The density, formation energy and volume per atom of 13 crystals of space group P6/mmm were calculated with PBEsol in CP2K and are gathered in the table that follows. Mean atomic masses are listed for reference. They follow from the formulas rather than from the calculations.

| crystal | density (g/cm³) | mean atomic mass (u) | formation energy (eV/atom) | volume per atom (Å³) |
|---|---|---|---|---|
| LuCo6Ge6 | 9.402 | 74 | −0.34 | 13.1 |
| ZrNi6Si6 | 6.451 | 47 | −0.64 | 12.1 |
| YAg2 | 7.957 | 102 | −0.27 | 21.2 |
| ScCo6Ge6 | 8.258 | 64 | −0.35 | 12.9 |
| ZrRu6Si6 | 7.739 | 67 | −0.44 | 14.3 |
| YCo6Ge6 | 8.438 | 68 | −0.33 | 13.3 |
| RbK3Se2 | 2.483 | 60 | −0.79 | 40.2 |
| SrGa2 | 4.991 | 76 | −0.52 | 25.2 |
| IrPb | 15.125 | 200 | 0.50 | 21.9 |
| ZrCo6Si6 | 6.672 | 47 | −0.61 | 11.7 |
| MgCo6Ge6 | 8.010 | 63 | −0.18 | 13.0 |
| LaNi5 | 8.644 | 72 | −0.25 | 13.8 |
| RhPb | 12.052 | 155 | 0.05 | 21.4 |

The highest density in the set belongs to IrPb (15.125 g/cm³), and the lowest belongs to RbK3Se2 (2.483 g/cm³). The density and the formation energy move largely in step, and a higher formation energy is found mostly among the crystals whose density is higher. Among the crystals that break the pattern are LuCo6Ge6 and MgCo6Ge6, where a higher density for LuCo6Ge6 (9.402 g/cm³ against 8.010 g/cm³) goes with a lower formation energy (−0.34 eV/atom against −0.18 eV/atom). A similar exception holds for ScCo6Ge6 compared with YAg2: with 8.258 g/cm³ against 7.957 g/cm³, ScCo6Ge6 has the higher density, but its formation energy is lower, at −0.35 eV/atom as opposed to −0.27 eV/atom for YAg2.